# Calculated minimum direct gaps for crystals that contain carbon

This table holds calculated minimum direct gaps for 7 crystals that contain carbon. The method was AM05, run in SIESTA. The structures were relaxed beforehand with PBE. The mean atomic mass is not a calculated result. It follows directly from the formula.

```
crystal	structure	mean atomic mass (u)	minimum direct gap (eV)
ZrSiC2	P3m1	36	1.054
HfSiC2	P3m1	58	1.139
TiSi3C4	P3m1	23	1.335
Li3LaSeC	P3m1	42	1.752
SiC3	P3m1	16	2.987
SiC	P6_3mc	20	3.247
Si2CO6	C222	18	5.924
```

Si2CO6 has the largest minimum direct gap in the table, at 5.924 eV. ZrSiC2 has the smallest minimum direct gap, at 1.054 eV. Compare the mean atomic mass with the minimum direct gap. In most cases the crystal whose mean atomic mass is higher has the smaller minimum direct gap. HfSiC2 and ZrSiC2 break the pattern. With 58 u against 36 u, HfSiC2 has the higher mean atomic mass. Its minimum direct gap of 1.139 eV is larger than the 1.054 eV of ZrSiC2.